This table gives calculated lattice parameter a and Fermi velocity for 6 crystals with the antifluorite structure. The method is AM05, and the calculations were done in Quantum ESPRESSO. No calculation lies behind the mean atomic mass. It follows directly from the formula.

```
crystal   a (Å)  mean Fermi velocity (×10⁵ m/s)  mean atomic mass (u)
In2Au    6.5313                          11.378                 142.2
Ga2Au    6.0800                          11.223                 112.1
Al2Au    6.0001                          11.047                  83.6
Ir2Sb    5.9869                           9.992                 168.7
Al2Pt    5.8952                           9.952                  83.0
Ir2P     5.5207                           9.998                 138.5
```

The Fermi velocity is highest for In2Au, at 11.378 ×10⁵ m/s, and lowest for Al2Pt, at 9.952 ×10⁵ m/s. There is a broad trend in the table. A higher Fermi velocity tends to go with a larger lattice parameter a, though not in every case.

Compare Ir2P with Ir2Sb. With 9.998 ×10⁵ m/s against 9.992 ×10⁵ m/s, Ir2P has the higher Fermi velocity. Its lattice parameter a, however, is smaller, at 5.5207 Å against 5.9869 Å. Down the group, the Fermi velocity rises at each step: Al2Au 11.047 ×10⁵ m/s, Ga2Au 11.223 ×10⁵ m/s, In2Au 11.378 ×10⁵ m/s. Crystals that contain gold, 3 in all, average 11.216 ×10⁵ m/s in Fermi velocity, against 9.981 ×10⁵ m/s for the rest.